Computed density of states near the Fermi level, minimum optical phonon frequency, volume per atom and maximum zone-centre phonon frequency without LO shift in crystals that contain carbon

The table below lists the density of states near the Fermi level, minimum optical phonon frequency, volume per atom and maximum zone-centre phonon frequency without LO shift of 7 crystals that contain carbon, which I calculated with PBEsol in CP2K.

| crystal | structure | DOS within 0.2 eV of the Fermi level (states/eV per atom) | min. optical phonon at Γ (cm⁻¹) | volume per atom (Å³) | max. phonon at Γ, no LO shift (cm⁻¹) |
|---|---|---|---|---|---|
| Ta4Ge3C | P-43m | 0.578 | -69 | 21.055 | 570 |
| HfAg3C | Pm-3m | 0.923 | 18 | 15.960 | 475 |
| TaC | P6_3/mmc | 0.438 | 177 | 12.834 | 706 |
| ZrNbCN | P4/mmm | 0.357 | 201 | 11.591 | 599 |
| ZrTaCN | P4/mmm | 0.308 | 178 | 11.401 | 617 |
| TaC | WC type | 0.808 | 507 | 11.300 | 522 |
| TaNbC2 | P4/mmm | 0.328 | 184 | 10.939 | 628 |

The lowest density of states near the Fermi level belonged to ZrTaCN (0.308 states/eV per atom) and the highest density of states near the Fermi level to HfAg3C (0.923 states/eV per atom). Crystals with a higher density of states near the Fermi level mostly had a lower maximum zone-centre phonon frequency without LO shift. One exception was TaC (P6_3/mmc): its density of states near the Fermi level was higher than that of ZrTaCN (0.438 states/eV per atom against 0.308 states/eV per atom), yet its maximum zone-centre phonon frequency without LO shift was higher (706 cm⁻¹ against 617 cm⁻¹). Negative entries in the phonon frequency table were imaginary frequencies. Where they appeared, the structure was not stable in the form that was computed.